For 15 aluminium vacancies, we calculated the outward shift of the neighbours, maximum shift of a host atom and defect formation energy with PET-OMat-S in UPET, and the results are listed in the table.

| crystal | crystal structure | defect | mean outward shift of neighbours (Å) | max. shift of a host atom (Å) | defect formation energy (eV) |
|---|---|---|---|---|---|
| GaAl3N4 | P3m1 | Al vacancy (site 1 of 3), cell of 31 atoms | 0.207 | 0.218 | 8.9 |
| Al6InSb7 | R3m | Al vacancy (site 6 of 6), cell of 41 atoms | −0.200 | 0.368 | 2.4 |
| Al4Ga2PN5 | P3m1 | Al vacancy (site 3 of 4), cell of 35 atoms | 0.372 | 0.560 | 7.0 |
| AlIn3As2P2 | Pm | Al vacancy, cell of 31 atoms | −0.140 | 0.406 | 4.1 |
| Al2CoRu | Heusler | Al vacancy, cell of 31 atoms | −0.041 | 0.086 | 4.0 |
| Al3Rh | Cu3Au type | Al vacancy, cell of 31 atoms | −0.035 | 0.152 | −0.3 |
| Al2SnPbO6 | R3 | Al vacancy (site 2 of 2), cell of 39 atoms | 0.235 | 0.406 | 6.8 |
| Al3As2P | P3m1 | Al vacancy (next to 3 As and 1 P), cell of 23 atoms | −0.017 | 0.143 | 4.1 |
| Al2Ni3Cu3 | P-4m2 | Al vacancy, cell of 31 atoms | −0.037 | 0.080 | 2.8 |
| Ga3AlAs4 | R3m | Al vacancy, cell of 31 atoms | −0.126 | 0.277 | 3.4 |
| Al2SiO5 | P-1 | Al vacancy (site 3 of 4), cell of 31 atoms | 0.157 | 0.210 | 12.5 |
| Al2CoRh | P4/mmm | Al vacancy, cell of 31 atoms | −0.017 | 0.071 | 2.8 |
| AlGa2Sb3 | P3m1 | Al vacancy (site 1 of 2), cell of 35 atoms | −0.239 | 0.285 | 2.2 |
| Al5CuS8 | F-43m | Al vacancy (6-fold site), cell of 27 atoms | 0.028 | 0.141 | 4.9 |
| TaNb3Al4O16 | Immm | Al vacancy (site 2 of 2), cell of 23 atoms | 0.229 | 0.362 | 11.5 |

On the whole, defect formation energy and outward shift of the neighbours move in the same direction here. Crystals with a higher defect formation energy mostly show a larger outward shift of the neighbours. The tendency does not hold everywhere. Take the Al vacancy in AlIn3As2P2 and the Al vacancy in Al3Rh: the Al vacancy in AlIn3As2P2 has the higher defect formation energy, 4.1 eV against −0.3 eV, but its outward shift of the neighbours of −0.140 Å is smaller than the −0.035 Å of the Al vacancy in Al3Rh. Of all the crystals listed, the Al vacancy in Al4Ga2PN5 has the largest outward shift of the neighbours (0.372 Å) and the Al vacancy in AlGa2Sb3 the smallest (−0.239 Å). Among the crystals that contain oxygen, of which there are 3, the outward shift of the neighbours averages 0.207 Å. The rest of the table averages −0.020 Å.

Each defect is taken as neutral, and any atom added or removed is exchanged with the pure element.